## Calculated density, static permittivity, mean nearest-neighbour distance and band gap of crystals that contain oxygen

For 10 crystals that contain oxygen, the density, static permittivity, mean nearest-neighbour distance and band gap were calculated with PBE, using VASP, and are collected in the table below.

| crystal | structure | density (g/cm³) | static relative permittivity | mean nearest-neighbour distance (Å) | band gap (eV) |
|---|---|---|---|---|---|
| LuAl2BiO6 | R3 | 8.153 | 30.8 | 1.9863 | 3.00 |
| SnPbO2 | R3m | 7.754 | 31.5 | 2.2350 | 1.12 |
| ZrHfO4 | Pmma | 6.428 | 15.0 | 2.0747 | 3.97 |
| Ba3Nb2ZnO9 | P-3m1 | 6.356 | 74.4 | 2.1776 | 2.91 |
| SiGe2SnO8 | P2 | 5.937 | 15.7 | 1.8526 | 1.80 |
| Ba2CaTeO6 | I4/m | 5.843 | 19.7 | 2.1750 | 3.08 |
| HfTiSiGeO8 | I-4m2 | 5.774 | 25.9 | 1.7583 | 2.70 |
| Ga2O3 | C2/m | 5.657 | 12.2 | 1.8897 | 1.99 |
| Mg2SiO4 | spinel | 3.463 | 8.1 | 1.7963 | 4.78 |
| K2ZrAl2O6 | R-3m | 3.005 | 11.8 | 1.9521 | 2.80 |

The highest static permittivity belongs to Ba3Nb2ZnO9, at 74.4. The lowest static permittivity belongs to Mg2SiO4, at 8.1. As a tendency, a higher density goes with a higher static permittivity. A few crystals may depart from it.

Not every pair follows the tendency. ZrHfO4 has the higher density (6.428 g/cm³, compared with 5.774 g/cm³ for HfTiSiGeO8), yet its static permittivity is lower (15.0, compared with 25.9). Compare ZrHfO4 and Ba3Nb2ZnO9. With a density of 6.428 g/cm³ and 6.356 g/cm³, they are almost alike in this respect, yet the static permittivity is 15.0 for ZrHfO4 and 74.4 for Ba3Nb2ZnO9.